The table below lists the density of states near the Fermi level and substitution energy of 15 point defects in crystals that contain gallium, which we calculate with PBEsol in GPAW 26.7.0.

```
crystal    crystal structure                             defect  DOS within 0.4 eV of the Fermi level (states/eV per atom)  substitution energy (eV)
Cr3Ga                  Pm-3n         Ge-doped, cell of 32 atoms                                                        0.7                    -0.463
Ga2FeS4                    –  Cu-doped, sheet, cell of 28 atoms                                                        0.5                    -0.023
YGa3Pt                 I-4m2         Zn-doped, cell of 25 atoms                                                        0.4                     0.366
Ga2Mo2C             P6_3/mmc         Ge-doped, cell of 40 atoms                                                        0.4                    -0.035
LiGa2Ir              Heusler         Sn-doped, cell of 32 atoms                                                        0.4                     0.579
Al3Ga                   Cmmm         Ge-doped, cell of 32 atoms                                                        0.4                     0.288
BaGa6Ir               P4/mmm          K-doped, cell of 32 atoms                                                        0.4                     1.723
LiGa3             Cu3Au type         Hf-doped, cell of 32 atoms                                                        0.3                    -0.702
Ca3Ga8                  Immm         Pb-doped, cell of 33 atoms                                                        0.3                     0.590
CaGaAgSb2               P3m1         Lu-doped, cell of 30 atoms                                                        0.3                     0.218
MgGaAu                 P-62m         Ag-doped, cell of 27 atoms                                                        0.3                     0.752
LiGaAg2              Heusler         Hg-doped, cell of 32 atoms                                                        0.3                     0.399
Ga                      Cmce         Al-doped, cell of 32 atoms                                                        0.2                     0.181
ZrGaH3                  Cmcm          F-doped, cell of 30 atoms                                                        0.2                    -2.829
GaIn2Sb3                P3m1         Cd-doped, cell of 24 atoms                                                        0.2                     0.398
```

Comparing the substitution energy with the density of states near the Fermi level, we see no consistent pattern in this table. The substitution energy is highest for K-doped BaGa6Ir, at 1.723 eV, and lowest for F-doped ZrGaH3, at -2.829 eV.